For each of 11 crystals that contain cadmium, the table gives the volume per atom, Debye temperature and elastic constant C11 as calculated with HSE06 in the unnamed plane-wave code.

| crystal | structure | volume per atom (Å³) | elastic Debye temperature (K) | C11 (GPa) |
|---|---|---|---|---|
| Al2CdTe4 | P-42m | 32.84 | 194.82 | 50.73 |
| Mg2Cd3Te5 | I-4m2 | 34.69 | 174.46 | 61.52 |
| La2CdCu | P4/mmm | 27.64 | 188.01 | 64.59 |
| MgCdSe2 | P-4m2 | 27.64 | 216.10 | 77.64 |
| CdPbSe2 | P4/mmm | 26.28 | 215.36 | 91.94 |
| MgCdS2 | P-4m2 | 24.04 | 277.03 | 92.91 |
| Cd2SeO | P-4m2 | 21.44 | 201.89 | 112.83 |
| CdS | rock salt | 20.27 | 307.79 | 132.47 |
| Y3CdN | Pm-3m | 22.46 | 397.98 | 169.41 |
| CdSnO3 | R3c | 12.34 | 474.36 | 325.46 |
| CdWN2 | P6_3/mmc | 11.13 | 429.58 | 505.94 |

The table shows a broad positive relation between elastic constant C11 and Debye temperature: a higher elastic constant C11 usually accompanies a higher Debye temperature. A deviation: Cd2SeO has elastic constant C11 112.83 GPa and Debye temperature 201.89 K, while MgCdSe2 has elastic constant C11 77.64 GPa and Debye temperature 216.10 K. Although the elastic constant C11 of Cd2SeO is higher, its Debye temperature is lower.